### Comparing band gaps among crystals of space group Cc

The table below lists the calculated band gaps of 7 crystals of space group Cc, obtained with revPBE in GPAW. All calculations start from structures that had already been relaxed with PBEsol. Unlike the other columns, the mean atomic mass comes from the formula alone rather than from the calculations.

| crystal | mean atomic mass (u) | band gap (eV) |
|---|---|---|
| Cu2SnS3 | 57.0 | 0.00 |
| Ge2SnC3 | 50.0 | 1.45 |
| Al3As2P | 43.6 | 1.51 |
| Al2InN3 | 35.1 | 2.10 |
| YAlGaN3 | 37.9 | 2.47 |
| AlGa2N3 | 34.7 | 2.62 |
| TiGeN2O | 32.9 | 2.66 |

Looking down the table, the crystals with a larger band gap mostly show a lower mean atomic mass. Not every crystal follows this pattern. Compare YAlGaN3 and Al2InN3, whose band gap values are 2.47 eV and 2.10 eV, respectively. Although the band gap of YAlGaN3 is larger, its mean atomic mass (37.9 u) is higher than that of Al2InN3 (35.1 u). The band gap spans from 0.00 eV for Cu2SnS3 up to 2.66 eV for TiGeN2O. Taken as a group, the 4 crystals that contain nitrogen show a mean band gap of 2.46 eV. For the remaining crystals the mean is 0.99 eV.